# Results for films with (100) faces: surface energy and mean nearest-neighbour distance

Using UPET, PET-MAD-S 1.6 calculations were carried out for 14 films with (100) faces. The table holds their calculated surface energy and mean nearest-neighbour distance.

| crystal | crystal structure | film | surface energy (J/m²) | mean nearest-neighbour distance (Å) |
|---|---|---|---|---|
| CaSn(100) | Cmcm | 4.8 Å | 0.92 | 2.979 |
| HfTi2(100) | C2/m | 9.7 Å | 1.87 | 2.791 |
| LaAl3Ag(100) | I4mm | 13.1 Å | 1.19 | 2.711 |
| IrW(100) | Pmma | 11.1 Å | 2.91 | 2.673 |
| CdHg4Se5(100) | I-4m2 | 4.4 Å | 0.20 | 2.587 |
| Sc2Ni2Sn(100) | P4/mbm | 7.0 Å | 1.62 | 2.564 |
| NbMo5(100) | P2/m | 5.5 Å | 3.16 | 2.523 |
| Ga3In2As5(100) | I-4m2 | 4.1 Å | 0.51 | 2.452 |
| KCuS2(100) | Cmcm | 8.1 Å | 0.23 | 2.428 |
| NiPtGe(100) | Pmmn | 9.8 Å | 1.28 | 2.350 |
| Mg3Br4F2(100) | I4/mmm | 3.9 Å | 0.34 | 2.247 |
| HfO2(100) | P4_2/nmc | 21.6 Å | 1.32 | 2.039 |
| Si2SnC3(100) | Imm2 | 9.7 Å | 2.42 | 1.889 |
| ZnSiN2(100) | Pna2_1 | 5.2 Å | 1.86 | 1.715 |

The mean nearest-neighbour distance and the surface energy showed no evident connection across these crystals.